Computed values of minimum direct gap and electron affinity for films with (110) faces that contain nitrogen

For 6 films with (110) faces that contain nitrogen, the minimum direct gap and electron affinity were calculated with LDA, using SIESTA 5.4.2, and are given below. The calculations used structures previously relaxed with r2SCAN.

| crystal | crystal structure | film | minimum direct gap (eV) | electron affinity (eV) |
|---|---|---|---|---|
| NbN(110) | I4_1md | 17.5 Å | 0.3 | 2.7 |
| BN(110) | zinc blende | 3.8 Å | 0.5 | 6.2 |
| AlN(110) | rock salt | 21.5 Å | 1.4 | 3.5 |
| GaN(110) | zinc blende | 9.5 Å | 1.7 | 4.3 |
| Ge2N2O(110) | Cmc2_1 | 4.9 Å | 2.2 | 4.8 |
| LiGe2N3(110) | Cmc2_1 | 14.3 Å | 2.6 | 3.3 |

The minimum direct gap and the electron affinity appeared unrelated across the table. No crystal in the table had a minimum direct gap above that of LiGe2N3(110), which was 2.6 eV, or below that of NbN(110), which was 0.3 eV.